Calculated lattice parameter a and bulk modulus of crystals of space group F-43m that contain nitrogen

The table below lists lattice parameter a and bulk modulus for 6 crystals of space group F-43m that contain nitrogen. All values were calculated at the SevenNet-0+D3(BJ) level with SevenNet.

| crystal | a (Å) | bulk modulus (GPa) |
|---|---|---|
| HfSi5N8 | 8.00 | 318 |
| Si5SnN8 | 8.03 | 307 |
| ZrSi5N8 | 8.03 | 308 |
| SiGe5N8 | 8.17 | 260 |
| Ti5SiN8 | 8.32 | 243 |
| Hf5SiN8 | 8.81 | 229 |

In this table the lattice parameter a is largest for Hf5SiN8 and smallest for HfSi5N8, with values of 8.81 Å and 8.00 Å. A higher bulk modulus mostly goes with a smaller lattice parameter a in this set.